### Calculated mean nearest-neighbour distance and density of crystals that contain nickel

I've put the mean nearest-neighbour distance and density of 10 crystals that contain nickel into the table below. The figures come from PET-OMat-S calculations run in UPET. Just to be clear, the mean atomic masses are not computed results but are simply derived from the formulae. It is worth keeping in mind that some of these crystals exist only on paper, and calculations of this sort don't reveal which can be made.

```
crystal	structure	mean atomic mass (u)	mean nearest-neighbour distance (Å)	density (g/cm³)
Mn2Ni3Pt3	P4mm	109	2.574	13.6
NiAg3	Cu3Au type	96	2.826	9.9
Ni3Cu	Cmmm	60	2.487	9.1
FeNi3	C2/m	58	2.453	9.2
CoNiSi2Ge2	P4mm	53	2.370	6.2
MgGaNi2	Heusler	53	2.559	6.8
Sr2NiWO6	I4/m	51	2.095	6.7
NiCuBC	Amm2	36	1.830	7.0
FeNiF4	Cmmm	32	2.038	4.3
LiVNiO4	Cmcm	26	1.813	3.9
```

The mean nearest-neighbour distance ranges from 1.813 Å for LiVNiO4 up to 2.826 Å for NiAg3. Broadly, the higher the mean atomic mass, the larger the mean nearest-neighbour distance, though the rule is not strict. FeNi3 goes against this: its mean atomic mass is higher than that of MgGaNi2 (58 u against 53 u), yet its mean nearest-neighbour distance is smaller (2.453 Å against 2.559 Å).